Calculated elastic constant C11, elastic constant C12 and density for crystals of space group R3m

The following table covers 9 crystals of space group R3m and gives their elastic constant C11, elastic constant C12 and density as calculated with PET-MAD-S 1.6 in UPET.

```
crystal     C11 (GPa)  C12 (GPa)  density (g/cm³)
AgBiTe2         24.69       41.1              6.3
Mg4CdSe2S3      80.36       44.4              3.1
Ga3InSb2N2      88.95       58.8              6.0
Al8Bi4As3P      93.82       33.0              5.0
Ga2In2SbP3      99.58       38.6              4.9
Ge4SeS7        107.71       34.8              4.1
Al4InAs3P2     126.69       43.5              3.7
InPd5Sn        137.05      164.8             10.4
Al4SnC2        191.99       82.1              3.9
```

The density gives no useful indication of the elastic constant C11 here. InPd5Sn has the highest density in the table, at 10.4 g/cm³, and Mg4CdSe2S3 the lowest, at 3.1 g/cm³.